Volume per atom and density of crystals of space group Pm-3m that contain indium

Below you'll find volume per atom and density for 9 crystals of space group Pm-3m that contain indium. These are calculated values. I used the unnamed code with PBE. The mean atomic mass isn't a calculated result. It follows from the formula.

| crystal | volume per atom (Å³) | density (g/cm³) | mean atomic mass (u) |
|---|---|---|---|
| Al3InN4 | 9.8 | 5.3 | 31.5 |
| TiIn4 | 32.2 | 5.2 | 101.4 |
| In2O3 | 14.2 | 6.5 | 55.5 |
| InW4 | 22.1 | 12.8 | 170.0 |
| BaIn3P3 | 31.7 | 4.3 | 82.1 |
| In5P3 | 23.3 | 5.9 | 83.4 |
| In4P | 33.9 | 4.8 | 98.1 |
| GaIn3P4 | 20.4 | 5.5 | 67.3 |
| In4Ge | 32.6 | 5.4 | 106.4 |

Of all these crystals, In4P has the largest volume per atom and Al3InN4 the smallest. The values are 33.9 Å³ and 9.8 Å³. Mean atomic mass and volume per atom tend to go together. Where the mean atomic mass is higher, the volume per atom is usually larger too. It doesn't hold for every pair. InW4 has a mean atomic mass of 170.0 u and In4P one of 98.1 u. Still, the volume per atom of InW4 (22.1 Å³) is smaller than that of In4P (33.9 Å³).